Net spin moments per atom, computed for crystals of three elements

The following table gives net spin moments per atom for 9 crystals of three elements, as calculated by FLEUR at the WC level. Structure relaxation was carried out with PBE prior to the calculations reported here. The mean atomic mass is not a calculated result. It follows from the chemical formula.

| crystal | net moment per atom (μB) | mean atomic mass (u) |
|---|---|---|
| FePtAs (P-62m) | 0.919 | 108.62 |
| Cr2CdSe4 (spinel) | 0.857 | 76.04 |
| Co3CuAg2 (P3m1) | 0.808 | 76.01 |
| NaNdS2 (R-3m) | 0.750 | 57.84 |
| FeBrCl (P4/nmm) | 1.333 | 57.07 |
| TiBrCl (P4/nmm) | 0.667 | 54.41 |
| SrRuO3 (cubic perovskite) | 0.324 | 47.34 |
| NiAgF4 (Cmmm) | 0.185 | 40.43 |
| SrCrO3 (cubic perovskite) | 0.000 | 37.52 |

The data show a general tendency for net spin moment per atom to increase as mean atomic mass increases. One exception: mean atomic mass is 76.04 u for Cr2CdSe4 and 57.07 u for FeBrCl, while net spin moment per atom is 0.857 μB for Cr2CdSe4 and 1.333 μB for FeBrCl, so the net spin moment per atom of Cr2CdSe4 is smaller despite its higher mean atomic mass. The largest net spin moment per atom in the table is that of FeBrCl (1.333 μB), the smallest that of SrCrO3 (0.000 μB).